## Table of longitudinal speed of sound, Young's modulus, transverse speed of sound and density for crystals of space group Pm that contain platinum

For 7 crystals of space group Pm that contain platinum I computed longitudinal speed of sound, Young's modulus, transverse speed of sound and density at the MACE-MPA-0 level in MACE 0.3.16. The table gives the values.

```
crystal        longitudinal speed of sound (km/s)  Young's modulus (GPa)  transverse speed of sound (km/s)  density (g/cm³)
NiPd3Pt2Ge3                                   4.2                  105.6                             1.770           12.108
NiPd3Pt2SiGe2                                 4.3                  108.1                             1.816           11.793
NiAgPt2Si4                                    4.6                  119.0                             2.171            9.314
CrFe3NiPt                                     4.5                  125.0                             2.087           10.511
Pd2PtRuGe4                                    4.4                  126.9                             2.150           10.241
Al4CoNiPt2                                    5.2                  174.2                             2.631            9.490
Co3PtSi3Ge                                    5.9                  217.8                             3.152            8.473
```

The highest density in the table belongs to NiPd3Pt2Ge3 (12.108 g/cm³), the lowest to Co3PtSi3Ge (8.473 g/cm³). Sorting by density shows a tendency: the crystals with a higher density mostly have a lower transverse speed of sound. Al4CoNiPt2 and NiAgPt2Si4 are an exception. Al4CoNiPt2 has the higher density (9.490 g/cm³ against 9.314 g/cm³). Yet its transverse speed of sound is higher, at 2.631 km/s against 2.171 km/s. Among the entries, 3 crystals contain palladium. Their mean density comes to 11.381 g/cm³, while the remaining crystals give 9.447 g/cm³.